Calculated volume per atom and maximum zone-centre phonon frequency without LO shift of crystals that contain germanium

For 12 crystals that contain germanium, the volume per atom and maximum zone-centre phonon frequency without LO shift were calculated with PBEsol using the unnamed plane-wave code and are given below.

```
crystal     structure  volume per atom (Å³)  max. phonon at Γ, no LO shift (cm⁻¹)
Zr2TiGeO8        Cmm2                11.275                                 785.3
Ti2GePbO6      P4/mmm                11.671                                 764.7
Zr3Ge3N8         R-3m                11.800                                 825.4
Zr2SiGe          Pmmm                18.121                                 328.2
MgGeSb2         I-42d                31.101                                 254.2
GeSn3O8          C2/m                11.449                                 751.4
Zr2SiGeO8         I-4                10.094                                 835.8
Ge3Sb4           P31c                30.293                                 208.3
Be2GeSnAs4        I-4                20.734                                 556.1
Ge2SnTe3       I4/mmm                27.672                                 116.5
VRuGe           P-6m2                13.762                                 297.6
MgCoGeO4         Imma                10.274                                 664.4
```

Crystals with a larger volume per atom mostly have a lower maximum zone-centre phonon frequency without LO shift. The tendency fails for Zr3Ge3N8 and MgCoGeO4. Although Zr3Ge3N8 has the larger volume per atom, 11.800 Å³ against 10.274 Å³, its maximum zone-centre phonon frequency without LO shift of 825.4 cm⁻¹ is higher than the 664.4 cm⁻¹ of MgCoGeO4. The 5 crystals that contain oxygen have a mean maximum zone-centre phonon frequency without LO shift of 760.3 cm⁻¹. For the others, the mean is 369.5 cm⁻¹. Zr2SiGeO8 shows the highest maximum zone-centre phonon frequency without LO shift in the table, 835.8 cm⁻¹, while Ge2SnTe3 shows the lowest, 116.5 cm⁻¹.